## Calculated maximum atomic spin moments of crystals of three elements

Listed below are the maximum atomic spin moments of 15 crystals of three elements. The numbers come from calculations with HSE06 as the method and the unnamed code as the code. All calculations start from structures that were relaxed earlier with PBEsol. Mean atomic masses were worked out from the formulas and do not depend on the method of calculation.

| crystal | structure | max. spin moment of an atom (μB) | mean atomic mass (u) |
|---|---|---|---|
| Mn3PO7 | R3m | 3.251 | 27.98 |
| Fe3PO7 | R3m | 3.957 | 28.23 |
| ScFeO3 | R32 | 4.037 | 29.76 |
| MnCrB2 | I-4m2 | 2.693 | 32.14 |
| Zr3VO8 | Pm-3m | 1.015 | 37.72 |
| ZrVN2 | P4/mmm | 1.641 | 42.55 |
| ZrCrN2 | P4/mmm | 2.745 | 42.81 |
| VCo3N | P4/mmm | 2.160 | 48.35 |
| RuWO5 | P4/mmm | 0.577 | 52.13 |
| CrNi10W | Cm | 2.960 | 68.56 |
| MnInCu4 | P6_3mc | 4.497 | 70.66 |
| Cs4Fe2S5 | Cm | 3.635 | 73.06 |
| Cr5Te5S3 | Cm | 2.971 | 76.47 |
| Hf3VN4 | Pm-3m | 2.032 | 80.31 |
| TiFeTe4 | P2/m | 2.754 | 102.35 |

In the maximum atomic spin moment column, the top value is found for MnInCu4 and the bottom value for RuWO5, 4.497 μB and 0.577 μB respectively. For this set of crystals, knowing the maximum atomic spin moment says little about the mean atomic mass. Splitting the table into the 4 crystals that contain vanadium and the rest gives mean maximum atomic spin moment values of 1.712 μB and 3.098 μB. ZrCrN2 and TiFeTe4 sit almost level in maximum atomic spin moment (2.745 μB and 2.754 μB), while their mean atomic mass values, 42.81 u and 102.35 u, are well apart.